This entry collects effective electron mass, effective hole mass and band gap of 17 crystals of three elements. We calculated everything with r2SCAN+D3(BJ), using VASP. The crystal structures were relaxed beforehand with PBE+D3(BJ). Mean atomic mass is worked out from the formula, not computed in the runs.

```
crystal,mean atomic mass (u),electron mass (mₑ),hole mass (mₑ),band gap (eV)
ZnSn3O4 (P4mm),60.69,0.500,0.9,1.160
Sb8SeS11 (Pm),70.29,0.465,0.9,1.290
ZnPb3O4 (P4mm),93.87,0.460,1.7,1.843
SbSBr (Pnma),77.91,0.400,0.7,1.908
SnPb3I8 (P2/m),146.29,0.360,1.1,2.334
ZnPS3 (C2/m),38.51,0.324,0.6,2.586
BiSb3S6 (R3m),76.66,0.219,0.3,0.449
Ga3P3H2 (R3m),38.01,0.214,0.3,1.749
GaInS2 (P3m1),62.17,0.188,0.4,1.376
GaInS2 (P-6m2),62.17,0.188,0.4,1.465
GaInS2 (R3m),62.17,0.187,0.4,1.374
Zn2AsI (R3m),83.15,0.146,0.2,0.792
Ga4TeSe3 (P3m1),80.43,0.122,0.2,0.856
GaInSe2 (P-6m2),85.62,0.118,0.2,0.903
Bi4Te3Se3 (P2/m),145.56,0.117,0.1,0.415
GaInSe2 (P3m1),85.62,0.112,0.2,0.758
In4Se3S (R3m),91.03,0.102,0.2,0.621
```

The effective electron mass runs from 0.102 mₑ for In4Se3S up to 0.500 mₑ for ZnSn3O4. On the whole, crystals with a larger effective electron mass also have a larger effective hole mass, though not every pair follows this. Not every pair follows it. For BiSb3S6 the effective electron mass is 0.219 mₑ and for GaInS2 (P3m1) it is 0.188 mₑ, but the effective hole mass of BiSb3S6 (0.3 mₑ) is smaller than that of GaInS2 (P3m1) (0.4 mₑ).